# Calculated band gaps of crystals that contain magnesium

Listed below are 10 crystals that contain magnesium with their band gaps. The values were calculated in SIESTA at the revPBE level. Structural relaxation had been done beforehand with r2SCAN. No calculation was needed for the mean atomic mass, which followed from the formula. Calculations with revPBE usually give band gaps smaller than those measured.

```
crystal     structure  mean atomic mass (u)  band gap (eV)
Mg3Cd3SeS5       P3m1                 54.12            1.5
La2MgCdAg4     P4/mmm                105.75            0.0
LiLa2MgAg4     P4/mmm                 92.57            0.0
Mg2Zn3CdO6       Pmmm                 37.76            1.2
Mg3Hg3SeS5       P3m1                 76.16            0.4
SrMgTi2O6        I4mm                 30.37            2.6
La2MgInAg4     P4/mmm                106.05            0.0
Mg3Zn3SeS5       P3m1                 42.36            2.2
Mg3Cu3SeS5       P3m1                 41.90            0.0
La2MgTlAg4     P4/mmm                117.25            0.0
```

Crystals with a larger band gap mostly had a lower mean atomic mass. Mg3Hg3SeS5 and Mg3Cu3SeS5 went against this. With a band gap of 0.4 eV, Mg3Hg3SeS5 exceeded Mg3Cu3SeS5, at 0.0 eV, yet the mean atomic mass of Mg3Hg3SeS5 was 76.16 u and thus higher than the 41.90 u of Mg3Cu3SeS5. The series Mg3Zn3SeS5 2.2 eV, Mg3Cd3SeS5 1.5 eV, Mg3Hg3SeS5 0.4 eV differed in one element only, taken from successive rows of one group. Each step down gave a lower band gap.